For 12 crystals that contain oxygen, the net spin moments per atom were obtained from r2SCAN calculations in VASP and are collected in the following table. The crystal structures had been relaxed beforehand with PBE. Unlike the other columns, the mean atomic mass is determined by the composition alone and was not calculated.

```
crystal,structure,mean atomic mass (u),net moment per atom (μB)
MnGa2O4,spinel,37,0.00
La2AlCoO6,P4/mmm,46,0.00
HfTi2NbO8,Pmmm,41,0.03
ZrTiNbO6,P3m1,36,0.11
TiTaO4,Cmc2_1,49,0.17
Sr2HfRuO6,P4/mmm,55,0.20
Sr2RuPbO6,C2/m,58,0.20
La2TiCoO6,Fm-3m,48,0.30
ZrTiNi2O6,R3,35,0.40
Ca2NbFeO6,Pmm2,32,0.47
V2O3,R-3c,30,0.80
GdO,zinc blende,87,3.96
```

Within this set, the net spin moment per atom and the mean atomic mass appear to be unrelated.